Each of the 11 crystals of space group P3m1 below is given with its shear modulus and elastic constant C44. These were calculated with SevenNet-0 in SevenNet 0.13.0.

```
crystal      shear modulus (GPa)  C44 (GPa)
AlCoAg                     25.19      20.77
Al2In2Sb2PN                10.35      10.78
Co6Ag5Ru3                  38.41      19.88
MgCuO2                     22.19      20.50
Cd2TeS                     10.25       9.26
GaInBAs3                   21.88      17.67
MnCdTe2                     7.75       6.90
Mn5HgSe2S4                  4.99       0.71
Co6Ni5Ru3                  55.30      54.97
YAlO3                      34.42      30.29
FeCo2Ni                    85.02      75.03
```

A higher shear modulus goes with a higher elastic constant C44 in most cases here. Not every pair fits. For Co6Ag5Ru3 the shear modulus is 38.41 GPa, for AlCoAg it is 25.19 GPa, so Co6Ag5Ru3 has the higher shear modulus. Its elastic constant C44, 19.88 GPa, is still lower than that of AlCoAg, 20.77 GPa. Of these crystals, FeCo2Ni has the highest elastic constant C44, at 75.03 GPa. Mn5HgSe2S4 has the lowest elastic constant C44, at 0.71 GPa. The table can be split by whether the crystals contain cobalt. The 4 that do have a mean elastic constant C44 of 42.66 GPa. The others have a mean of 13.73 GPa.